Calculated density and mean nearest-neighbour distance for crystals of space group Cc

Calculated density and mean nearest-neighbour distance for 15 crystals of space group Cc (SevenNet-0+D3(BJ), SevenNet). The column of mean atomic mass was worked out from the formulae, not calculated.

```
crystal     density (g/cm³)  mean nearest-neighbour distance (Å)  mean atomic mass (u)
SiGeN2O                 3.7                               1.7004                 28.95
Li2SiGeO5               3.0                               1.7168                 21.62
ZrSiN2O                 3.5                               1.7357                 32.66
AlGaO3                  3.5                               1.7490                 28.94
Si2GeN4                 4.3                               1.7515                 26.40
HfSi2N4                 6.4                               1.7622                 41.53
AlGaSbN3                5.6                               1.9077                 43.41
ScAlGaN3                4.3                               1.9323                 30.61
Lu4NbAlO10              7.4                               1.9360                 61.23
AlGaInN3                5.7                               1.9467                 42.26
Lu4NbGaO10              7.5                               1.9615                 63.91
MgZn3O4                 4.9                               1.9798                 35.56
Lu4NbInO10              7.3                               2.0191                 66.72
Ga3InAs4                5.3                               2.4799                 77.96
GaIn2As3                5.5                               2.5249                 87.35
```

Range of mean nearest-neighbour distance: from 1.7004 Å for SiGeN2O up to 2.5249 Å for GaIn2As3. There is a general tendency here for a higher mean atomic mass to go with a larger mean nearest-neighbour distance. Compare AlGaSbN3 with MgZn3O4: AlGaSbN3 has the higher mean atomic mass (43.41 u against 35.56 u) but the smaller mean nearest-neighbour distance (1.9077 Å against 1.9798 Å). A further case: mean atomic mass is 28.95 u for SiGeN2O and 26.40 u for Si2GeN4, so SiGeN2O has the higher mean atomic mass. Even so, the mean nearest-neighbour distance of SiGeN2O (1.7004 Å) is smaller than that of Si2GeN4 (1.7515 Å). Replacing one element by the next one down its group raises the mean nearest-neighbour distance each time: Lu4NbAlO10 1.9360 Å, Lu4NbGaO10 1.9615 Å, Lu4NbInO10 2.0191 Å.